Calculated surface energy, work function and band gap across films with (11-20) faces

The values of surface energy, work function and band gap in the table come from PBEsol calculations in VASP on 14 films with (11-20) faces.

<table>
<tr><th>crystal</th><th>crystal structure</th><th>film</th><th>surface energy (J/m²)</th><th>work function (eV)</th><th>band gap (eV)</th></tr>
<tr><td>AlP(11-20)</td><td>NiAs type</td><td>10.7 Å</td><td>1.01</td><td>5.5</td><td>0.00</td></tr>
<tr><td>Al2SbP(11-20)</td><td>R3m</td><td>6.2 Å</td><td>0.71</td><td>5.1</td><td>0.00</td></tr>
<tr><td>MoAs(11-20)</td><td>P6_3/mmc</td><td>6.6 Å</td><td>1.84</td><td>4.7</td><td>0.00</td></tr>
<tr><td>TiW2(11-20)</td><td>CdI2 type</td><td>11.1 Å</td><td>2.92</td><td>4.7</td><td>0.00</td></tr>
<tr><td>CoRh(11-20)</td><td>R-3m</td><td>5.2 Å</td><td>2.67</td><td>4.6</td><td>0.00</td></tr>
<tr><td>WSi2(11-20)</td><td>P6_222</td><td>9.9 Å</td><td>2.28</td><td>4.6</td><td>0.00</td></tr>
<tr><td>TiW2CN2(11-20)</td><td>P-6m2</td><td>8.6 Å</td><td>3.58</td><td>4.5</td><td>0.00</td></tr>
<tr><td>MoC(11-20)</td><td>WC type</td><td>7.2 Å</td><td>3.72</td><td>4.3</td><td>0.00</td></tr>
<tr><td>AlCo(11-20)</td><td>R-3m</td><td>5.4 Å</td><td>2.06</td><td>4.2</td><td>0.00</td></tr>
<tr><td>TiRh(11-20)</td><td>R-3m</td><td>5.9 Å</td><td>1.98</td><td>3.9</td><td>0.00</td></tr>
<tr><td>ZrTe(11-20)</td><td>NiAs type</td><td>3.7 Å</td><td>0.94</td><td>3.9</td><td>0.00</td></tr>
<tr><td>ZrHfC2(11-20)</td><td>P-6m2</td><td>5.0 Å</td><td>3.64</td><td>3.6</td><td>0.00</td></tr>
<tr><td>TiMoN(11-20)</td><td>P3m1</td><td>6.0 Å</td><td>2.90</td><td>3.5</td><td>0.00</td></tr>
<tr><td>KCrS2(11-20)</td><td>R-3m</td><td>3.6 Å</td><td>0.40</td><td>3.3</td><td>0.00</td></tr>
</table>

- The surface energy ranges from 0.40 J/m² for KCrS2(11-20) to 3.72 J/m² for MoC(11-20).
- In this table, the work function and the surface energy show no clear relation.
- The 3 crystals that contain carbon have a mean surface energy of 3.65 J/m², the others one of 1.79 J/m².